The table below lists the elastic constant C13 and bulk modulus of 11 crystals that contain selenium, all calculated with optB88-vdW in SIESTA.

```
crystal     structure  C13 (GPa)  bulk modulus (GPa)
HfSeS            P3m1         11                39.5
Mg3Se2S         I-4m2         44                50.2
In2SeS            R3m         16                29.8
Ga3InSe2S2       P3m1         12                31.3
CdPSe3            R-3         16                32.7
Mg5TeSe2S2      I-4m2         40                45.5
Zn6Te2Se3S       P3m1         40                63.1
Ge2SeS           R-3m         38                57.4
TaPtSe4         P-3m1         20                43.0
PtSe2       CdI2 type         26                40.7
HfSeS           P-3m1         10                36.9
```

There is a general tendency for the elastic constant C13 to be higher in crystals whose bulk modulus is higher. The tendency does not hold for every pair. HfSeS (P-3m1) has the higher bulk modulus (36.9 GPa against 29.8 GPa for In2SeS), yet its elastic constant C13 of 10 GPa is lower than that of In2SeS, at 16 GPa. A further exception concerns HfSeS (P3m1) and CdPSe3: HfSeS (P3m1) has the higher bulk modulus of the two, 39.5 GPa against 32.7 GPa, yet its elastic constant C13 is lower than that of CdPSe3, with 11 GPa compared with 16 GPa. The bulk modulus is highest for Zn6Te2Se3S, at 63.1 GPa, and lowest for In2SeS, at 29.8 GPa.